Here are 9 films with (11-20) faces. For each I give the electron affinity and minimum direct gap as I calculated them at the LDA level with SIESTA. The crystal structures I started from were relaxed with HSE06.

```
crystal            crystal structure    film  electron affinity (eV)  minimum direct gap (eV)
Mg3N2(11-20)                    R-3c   8.1 Å                    2.18                      0.6
ZnInAsSe(11-20)                  R3m  16.7 Å                    4.48                      0.8
CuScO2(11-20)                   R-3m   8.0 Å                    2.31                      2.3
RbGaSbH(11-20)                  P3m1   4.4 Å                    2.51                      1.4
BaMg2As2(11-20)                P-3m1   8.9 Å                    2.65                      1.3
Zn2Cd2SeS3(11-20)                R3m   4.0 Å                    3.61                      2.5
ZnHgS2(11-20)                    R3m   5.9 Å                    4.28                      1.8
MgSnPbSe3(11-20)                P3m1   4.1 Å                    3.35                      1.9
ZnInAsTe(11-20)                  R3m   4.3 Å                    3.62                      1.9
```

In this table, minimum direct gap does not follow electron affinity in any consistent direction. I get the largest minimum direct gap for Zn2Cd2SeS3(11-20) (2.5 eV) and the smallest minimum direct gap for Mg3N2(11-20) (0.6 eV).